## A comparison of crystals of space group P4/nmm that contain antimony by density and lattice parameter a

I used GPAW 26.7.0 with r2SCAN to calculate the density and lattice parameter a for 14 crystals of space group P4/nmm that contain antimony. The table gives the values I obtained.

\begin{tabular}{lrr}
\hline
crystal & density (g/cm³) & a (Å) \\
\hline
KMgSb & 3.23 & 4.815 \\
NaMgSb & 3.42 & 4.637 \\
SrSbP & 4.59 & 4.444 \\
NaZnSb & 4.81 & 4.420 \\
LiZnSb & 5.13 & 4.281 \\
RbCdSb & 5.15 & 4.920 \\
NaCdSb & 5.19 & 4.629 \\
SrMnSbF & 5.30 & 4.316 \\
NaPbSb & 5.72 & 5.091 \\
SrCu2Sb2 & 6.77 & 4.564 \\
NaHgSb & 6.86 & 4.740 \\
ZnHgSb & 8.32 & 3.874 \\
LaPd2Sb2 & 8.60 & 4.682 \\
InAuSb & 9.57 & 4.741 \\
\hline
\end{tabular}

At the top of the range for lattice parameter a is NaPbSb with 5.091 Å, and at the bottom is ZnHgSb with 3.874 Å. The density and the lattice parameter a do not seem to be related in any clear way here. I also looked at the series NaZnSb 4.420 Å, NaCdSb 4.629 Å, NaHgSb 4.740 Å. Here a single element is replaced by the next one down its group, and each replacement raises the lattice parameter a.